For 9 crystals of space group Fmm2 that contain boron, the formation energy and net spin moment per atom were calculated with PBEsol. The calculations were run in Quantum ESPRESSO, and the results are collected in the table below. Unlike the other columns, the mean atomic mass comes from the formula alone.

```
crystal      mean atomic mass (u)  formation energy (eV/atom)  net moment per atom (μB)
La3Fe4Ir4B6                    87                      -0.523                       0.1
CoNi3B2                        43                      -0.310                       0.1
CoNi2PtB2                      66                      -0.229                       0.2
La3Fe4Ru4B6                    65                      -0.369                       0.2
La3Fe4Os4B6                    86                      -0.301                       0.2
MnCoNi2B2                      42                      -0.307                       0.4
FeCoNi2B2                      42                      -0.308                       0.5
FeCo2NiB2                      42                      -0.286                       0.7
Fe3NiB2                        41                      -0.336                       1.0
```

In general, the net spin moment per atom falls as the mean atomic mass rises, though not in every case. La3Fe4Os4B6 and CoNi3B2 run against this tendency. La3Fe4Os4B6 has the higher mean atomic mass (86 u against 43 u), yet its net spin moment per atom is larger (0.2 μB against 0.1 μB). The mean net spin moment per atom is 0.2 μB for the 3 crystals that contain lanthanum. It is 0.5 μB for all other crystals in the table.